The table lists the bulk modulus, transverse speed of sound and density of 13 crystals that contain iridium. All values were calculated with PET-OMAD-S in UPET 0.3.1.

| crystal | bulk modulus (GPa) | transverse speed of sound (km/s) | density (g/cm³) |
|---|---|---|---|
| Al8Cu3Ir (C222) | 113.90 | 2.2 | 5.61 |
| Ti2Zn5Ir (I4/mmm) | 136.28 | 2.2 | 9.00 |
| Al2Ir (P4/mmm) | 149.61 | 3.1 | 8.08 |
| SrIr2 (cubic Laves) | 156.55 | 2.0 | 14.07 |
| Sc3AlIr4 (Im-3m) | 182.43 | 2.6 | 12.52 |
| Al3Ir (Cu3Au type) | 195.05 | 2.4 | 7.94 |
| Cu3Ir (Cu3Au type) | 195.34 | 2.2 | 13.17 |
| Al3PtRhIr (P4mm) | 199.34 | 2.5 | 11.60 |
| ScAlIr2 (P4/mmm) | 200.00 | 2.8 | 12.88 |
| HfTlIrRu (F-43m) | 203.11 | 2.3 | 16.74 |
| AgIrRu2 (Pmm2) | 259.67 | 2.6 | 14.63 |
| AgIr3 (Cu3Au type) | 273.25 | 2.4 | 19.45 |
| Rh3Ir (Cu3Au type) | 297.28 | 3.6 | 15.26 |

The density ranges from 5.61 g/cm³ for Al8Cu3Ir to 19.45 g/cm³ for AgIr3. Crystals with a higher bulk modulus mostly have a higher density as well. Al3PtRhIr and SrIr2 break the tendency. With 199.34 GPa, the bulk modulus of Al3PtRhIr is higher than the 156.55 GPa of SrIr2. Its density, 11.60 g/cm³, is lower than the 14.07 g/cm³ of SrIr2.